Below are the minimum optical phonon frequency, Debye temperature and bulk modulus of 7 crystals that contain nitrogen. The values come from PET-MAD-S 1.6 calculations done in UPET, not from measurement.

| crystal | structure | min. optical phonon at Γ (cm⁻¹) | elastic Debye temperature (K) | bulk modulus (GPa) |
|---|---|---|---|---|
| Hf3CN2 | Immm | 121 | 493.7 | 225 |
| Hf3C2N | C2/m | 106 | 515.8 | 223 |
| ZrHf2TiN4 | Cm | 116 | 537.9 | 222 |
| ZrTiN2 | P4/mmm | 197 | 707.6 | 241 |
| Sc4CN3 | Pm-3m | 246 | 862.3 | 182 |
| Y4GaN5 | R-3m | 60 | 517.4 | 158 |
| NbVCN | P-6m2 | 193 | 530.3 | 235 |

Sc4CN3 has the highest minimum optical phonon frequency in the table, 246 cm⁻¹, and Y4GaN5 the lowest, 60 cm⁻¹. In most cases, the crystal with the higher minimum optical phonon frequency also has the higher Debye temperature. Compare Hf3CN2 and Y4GaN5: Hf3CN2 has a higher minimum optical phonon frequency, 121 cm⁻¹ against 60 cm⁻¹, and still its Debye temperature of 493.7 K is lower than the 517.4 K of Y4GaN5. Splitting the table helps here: 3 crystals contain hafnium, with a mean minimum optical phonon frequency of 114 cm⁻¹, while the other crystals average 174 cm⁻¹.